Net spin moments per atom of crystals that contain antimony

Calculations with PBE, run in CP2K 2026.2, supply the net spin moments per atom of the 19 crystals that contain antimony in the table. A prior relaxation with PBEsol supplies the crystal structures for these calculations. The mean atomic mass does not come from the calculations but follows directly from the formula.

```
crystal       structure  mean atomic mass (u)  net moment per atom (μB)
BaCrSb2          I4/mmm                108.21                      0.00
Mn2NiPtSb2        P-62m                101.19                      1.23
BaMnSb2          I4/mmm                108.95                      0.00
GaFeSb2O6            R3                 46.51                      0.50
CaTiCd4Sb4         P2/m                102.46                      0.18
Sr4RuSbO8          C2/m                 50.09                      0.00
Cr2BiSb3             Pm                113.04                      0.96
BaMnSbP          I4/mmm                 86.25                      0.00
FeSbO3             P4mm                 45.12                      1.00
Cr2AlSbSe6           R3                 72.66                      0.60
MnCuSb            I-4m2                 80.08                      0.00
MnSb          NiAs type                 88.35                      1.54
Mn2NiCuSb2          R3m                 79.27                      1.45
VSbO4             I-4m2                 39.45                      0.31
LaCrSbO          P4/nmm                 82.17                      0.67
VPb2SbO6         P4/mmm                 68.31                      0.16
Mn2NiPdSb2        P-62m                 86.42                      1.22
FeSb3              Im-3                105.28                      0.24
Li4Fe4SbAsP2       I4mm                 42.48                      0.10
```

For Mn2NiPtSb2 the mean atomic mass is 101.19 u and for CaTiCd4Sb4 it is 102.46 u, almost the same, but the net spin moment per atom reaches 1.23 μB and 0.18 μB respectively. Knowing the mean atomic mass of a crystal here tells little about its net spin moment per atom. Of the crystals in the table, 3 contain nickel. Their mean net spin moment per atom is 1.30 μB, against 0.39 μB for the remainder.